Calculations with optB88-vdW in SIESTA 5.4.2 gave the density, band gap and volume per atom of 8 crystals of space group Fmm2 shown in the table. Mean atomic masses are obtained from the formulas and are independent of the calculations.

| crystal | density (g/cm³) | band gap (eV) | mean atomic mass (u) | volume per atom (Å³) |
|---|---|---|---|---|
| AlB2N3 | 2.5 | 2.71 | 15.10 | 10.111 |
| BN | 2.3 | 3.24 | 12.41 | 8.885 |
| Si3Pb | 4.5 | 0.00 | 72.86 | 27.054 |
| Si3Ge | 2.8 | 0.16 | 39.22 | 22.917 |
| Cs2AgAuBr3Cl3 | 5.0 | 0.00 | 91.67 | 30.457 |
| Rb2Pt3Se2S2 | 7.0 | 1.01 | 108.69 | 25.716 |
| GaP | 3.4 | 0.00 | 50.35 | 24.793 |
| Si3C | 2.5 | 0.00 | 24.07 | 16.073 |

Density and mean atomic mass tend to rise together across the table. The highest density in the table is that of Rb2Pt3Se2S2 (7.0 g/cm³), the lowest that of BN (2.3 g/cm³).